# Band gap, ionisation energy and electron affinity across films that contain strontium

This table covers 6 films that contain strontium. Their band gap, ionisation energy and electron affinity were calculated in GPAW 26.7.0 at the LDA level. The structures had been relaxed beforehand with r2SCAN.

<table>
<tr><th>crystal</th><th>crystal structure</th><th>film</th><th>band gap (eV)</th><th>ionisation energy (eV)</th><th>electron affinity (eV)</th></tr>
<tr><td>SrAlSnH(11-20)</td><td>P3m1</td><td>8.9 Å</td><td>0.4</td><td>4.12</td><td>3.7</td></tr>
<tr><td>SrCaTe2(110)</td><td>P4/mmm</td><td>16.2 Å</td><td>1.7</td><td>4.75</td><td>3.1</td></tr>
<tr><td>Sr2ZrTiO6(100)</td><td>I4/m</td><td>11.2 Å</td><td>2.9</td><td>6.47</td><td>3.6</td></tr>
<tr><td>SrSO3(010)</td><td>P2_1/m</td><td>10.5 Å</td><td>3.9</td><td>6.01</td><td>2.1</td></tr>
<tr><td>BaSrO2(11-20)</td><td>P-6m2</td><td>9.1 Å</td><td>1.0</td><td>2.46</td><td>1.4</td></tr>
<tr><td>SrAl2GaAs(11-20)</td><td>P3m1</td><td>4.2 Å</td><td>0.7</td><td>4.09</td><td>3.4</td></tr>
</table>

As the band gap rises, the ionisation energy mostly rises too, though not in every case. BaSrO2(11-20) runs against this trend: its band gap is larger than that of SrAlSnH(11-20) (1.0 eV against 0.4 eV), yet its ionisation energy, at 2.46 eV, is lower than the 4.12 eV of SrAlSnH(11-20). The highest ionisation energy in the table belongs to Sr2ZrTiO6(100) (6.47 eV), the lowest to BaSrO2(11-20) (2.46 eV).